**A look at outward shift of the neighbours, maximum gap near the Fermi level and maximum atomic spin moment in point defects in crystals that contain fluorine**

Here are 9 point defects in crystals that contain fluorine, each with its outward shift of the neighbours, maximum gap near the Fermi level and maximum atomic spin moment. The numbers come from calculations with r2SCAN+rVV10, run in the unnamed plane-wave code.

| crystal | crystal structure | defect | mean outward shift of neighbours (Å) | max. gap near the Fermi level (eV) | max. spin moment of an atom (μB) |
|---|---|---|---|---|---|
| KMgF3 | cubic perovskite | K vacancy, cell of 39 atoms | 0.07 | 8.27 | 0.043 |
| RbMgF3 | cubic perovskite | Rb vacancy, cell of 39 atoms | 0.04 | 8.27 | 0.047 |
| Cs2SiF6 | Fm-3m | Cs vacancy, cell of 35 atoms | 0.06 | 8.26 | 0.046 |
| Tl2SiF6 | Fm-3m | F vacancy, cell of 35 atoms | 0.09 | 3.50 | 0.060 |
| LaOF | R-3m | F vacancy, cell of 23 atoms | -0.01 | 2.99 | 0.044 |
| MnNiF6 | R-3 | Ni vacancy, cell of 31 atoms | 0.07 | 2.08 | 2.629 |
| KNiF3 | cubic perovskite | Ni vacancy, cell of 39 atoms | 0.18 | 1.77 | 1.684 |
| MnF2 | P4_2/mnm | F vacancy, cell of 23 atoms | -0.12 | 0.92 | 4.267 |
| PdAs2F12 | P-1 | As vacancy, cell of 29 atoms | 0.16 | 0.68 | 0.933 |

As a rule, the maximum gap near the Fermi level is smaller where the maximum atomic spin moment is larger. The Rb vacancy in RbMgF3 and the F vacancy in LaOF go against this tendency. The Rb vacancy in RbMgF3 has the larger maximum atomic spin moment, 0.047 μB against 0.044 μB. Yet its maximum gap near the Fermi level is larger, 8.27 eV against 2.99 eV. The Ni vacancy in MnNiF6 and the As vacancy in PdAs2F12 likewise do not fit. The maximum atomic spin moment of the Ni vacancy in MnNiF6 (2.629 μB) is larger than that of the As vacancy in PdAs2F12 (0.933 μB). The maximum gap near the Fermi level of the Ni vacancy in MnNiF6 (2.08 eV) is nevertheless larger than that of the As vacancy in PdAs2F12 (0.68 eV).